### Calculated density of states near the Fermi level and maximum atomic spin moment of films that contain silver

The following table holds the density of states near the Fermi level and maximum atomic spin moment of 7 films that contain silver. All values come from calculations with PBE in Quantum ESPRESSO 7.5.

| crystal | crystal structure | film | DOS within 0.2 eV of the Fermi level (states/eV per atom) | max. spin moment of an atom (μB) |
|---|---|---|---|---|
| Ti3Ag(111) | Cu3Au type | 7.1 Å | 1.7 | 0.30 |
| Ni2Ag3(001) | – | 10 Å, Ni at the surface | 1.7 | 0.53 |
| Fe2Ag(111) | – | 7 Å, Fe at the surface | 1.6 | 3.17 |
| NiAg(11-20) | WC type | 5.5 Å | 1.2 | 0.57 |
| VAg3(111) | Cu3Au type | 4.8 Å | 1.1 | 2.72 |
| CoCu2Ag(110) | P4/mmm | 3.8 Å | 0.6 | 1.86 |
| Li3Mn2Ag5(110) | – | 11 Å, Mn at the surface | 0.5 | 4.07 |

Li3Mn2Ag5(110) gives the largest maximum atomic spin moment, 4.07 μB. At the other end, Ti3Ag(111) gives 0.30 μB. The table shows a tendency for the density of states near the Fermi level to decrease as the maximum atomic spin moment increases. Fe2Ag(111) departs from this tendency. Its maximum atomic spin moment is larger than that of CoCu2Ag(110) (3.17 μB against 1.86 μB), but its density of states near the Fermi level is higher (1.6 states/eV per atom against 0.6 states/eV per atom).